Listed here are 14 crystals of space group I-42m together with their maximum zone-centre phonon frequency without LO shift, effective electron mass and formation energy, which were computed with PBEsol using VASP.

```
crystal     max. phonon at Γ, no LO shift (cm⁻¹)  electron mass (mₑ)  formation energy (eV/atom)
ZnCu2GeS4                                  367.1               0.112                       −0.49
MgZn3Te4                                   259.0               0.106                       −0.49
MgZn3Se4                                   291.9               0.116                       −0.79
BaNa2SiTe4                                 344.4               0.365                       −0.82
Mg2InAgS4                                  344.2               0.199                       −0.92
MgZn3S4                                    366.6               0.191                       −0.96
Rb2ScInSe4                                 268.7               0.534                       −1.17
BeAl2SiN4                                  801.7               0.373                       −1.40
MgZn3O4                                    540.2               0.205                       −1.79
CaZn3O4                                    525.7               0.260                       −1.82
HfSn3O8                                    714.4               0.222                       −2.14
CaLi2SiO4                                  869.4               0.488                       −2.78
Hf3SnO8                                    705.1               0.671                       −3.15
BaCaTi2O6                                  778.4               1.055                       −3.21
```

- The maximum zone-centre phonon frequency without LO shift is highest for CaLi2SiO4, at 869.4 cm⁻¹, and lowest for MgZn3Te4, at 259.0 cm⁻¹.
- In general, a higher formation energy goes along with a lower maximum zone-centre phonon frequency without LO shift in this set.
- This is not without exceptions. ZnCu2GeS4, whose formation energy of −0.49 eV/atom is higher than that of Rb2ScInSe4 (−1.17 eV/atom), has a maximum zone-centre phonon frequency without LO shift of 367.1 cm⁻¹, which is higher than the 268.7 cm⁻¹ of Rb2ScInSe4.
- Another case of this kind is found in BeAl2SiN4 and Hf3SnO8. At −1.40 eV/atom, the formation energy of BeAl2SiN4 is higher than the −3.15 eV/atom of Hf3SnO8, but the maximum zone-centre phonon frequency without LO shift of BeAl2SiN4, 801.7 cm⁻¹, is higher than the 705.1 cm⁻¹ of Hf3SnO8.
- Among the 6 crystals that contain oxygen, the maximum zone-centre phonon frequency without LO shift averages 688.9 cm⁻¹, whereas the others give a mean of 380.4 cm⁻¹.